Calculated density and density of states near the Fermi level of crystals that contain aluminium

Listed here are the density and density of states near the Fermi level of 8 crystals that contain aluminium, each value calculated with r2SCAN in VASP.

| crystal | structure | density (g/cm³) | DOS within 0.2 eV of the Fermi level (states/eV per atom) |
|---|---|---|---|
| TiAl2 | fluorite | 2.850 | 0.642 |
| YAl3Te4 | I422 | 5.100 | 0.567 |
| ZrTiTaAl5 | P4/mmm | 5.646 | 0.384 |
| Al5Ni4 | I4/mmm | 5.489 | 0.371 |
| LiAl3 | I4/mmm | 2.283 | 0.320 |
| Al3Ni2Ag | P2/m | 6.351 | 0.297 |
| Al4CoRh2Ru | P4mm | 7.691 | 0.265 |
| AlIn3Sb2N2 | Cmm2 | 6.017 | 0.247 |

Crystals with a higher density mostly have a lower density of states near the Fermi level. The tendency does not hold for YAl3Te4 and LiAl3. The density of YAl3Te4 is higher (5.100 g/cm³ against 2.283 g/cm³), but its density of states near the Fermi level (0.567 states/eV per atom) is higher than that of LiAl3 (0.320 states/eV per atom).